# Debye temperature, Young's modulus and band gap of crystals that contain antimony from calculation

Using SIESTA with WC, we calculated the Debye temperature, Young's modulus and band gap of 11 crystals that contain antimony, and the results are collected in the table.

```
crystal       structure  elastic Debye temperature (K)  Young's modulus (GPa)  band gap (eV)
Ba2BiSbCl2O4       Amm2                            234                     57           2.95
SrSb2O6           P-31m                            392                    116           2.49
SrBiSbO6           P312                            338                    103           1.31
CaLiSb           P4/nmm                            311                     69           0.83
GaSb           wurtzite                            250                     74           0.00
InSb           wurtzite                            191                     51           0.00
GaIn3Sb4          P-43m                            202                     56           0.00
ZnCdSn2Sb4          I-4                            192                     51           0.00
In3SbP2           I-4m2                            245                     68           0.00
ZnSnSb2           I-42d                            212                     59           0.00
CdSnSb2           I-42d                            180                     46           0.00
```

Crystals with a higher Young's modulus mostly have a higher Debye temperature as well, though not without exceptions. For GaSb (Young's modulus 74 GPa, Debye temperature 250 K) and CaLiSb (Young's modulus 69 GPa, Debye temperature 311 K), the tendency fails: the higher Young's modulus belongs to GaSb, yet its Debye temperature is lower.

Calculated with WC, band gaps tend to be smaller than measured ones.